The volume per atom and density of crystals that contain nitrogen

This section turns to 16 crystals that contain nitrogen, whose volume per atom and density were computed with PBE as implemented in GPAW 26.7.0 and are listed in the table that follows. As is usual for PBE, the volumes come out slightly too large, and the densities correspondingly slightly too low.

```
crystal     structure  volume per atom (Å³)  density (g/cm³)
MoN             P-62m                  10.9             8.40
YAl3N4          Pm-3m                  10.5             4.45
Ti3CN2          P-3m1                   9.8             5.18
Ge3N4           Fd-3m                  10.3             6.32
HfSi2N4         I-42d                  10.7             6.47
Ti8Al2C3N3      P-3m1                  11.8             4.54
BaMgAgN         F-43m                  22.0             5.36
Ti2CN            Imm2                  10.3             4.89
ZrNb3N4         Pm-3m                  11.0             8.01
Hf2TiNbN4      Pmn2_1                  11.0            10.44
Ga3InN4          P3m1                  13.1             6.04
TaMoN2           Pnnm                  10.5            12.09
AlIn2BN4         P3m1                  12.1             5.56
Ta2NbN3         P-6m2                  10.9            12.60
Ta4CN3          Pm-3m                  10.9            14.82
Zr2InN3          Immm                  12.5             7.53
```

Of all the crystals listed, Ta4CN3 shows the highest density (14.82 g/cm³), while the lowest density belongs to YAl3N4 (4.45 g/cm³). For the crystals considered here, knowing the density says little about the volume per atom, as no consistent relation between them can be seen. For any crystal, the mean atomic mass divided by the volume per atom gives the density. Expressing the mass in u and the volume in Å³, a factor of 1.6605 converts this ratio to g/cm³. For the 3 crystals that contain tantalum, the density averages 13.17 g/cm³, whereas for the remaining crystals it averages 6.40 g/cm³.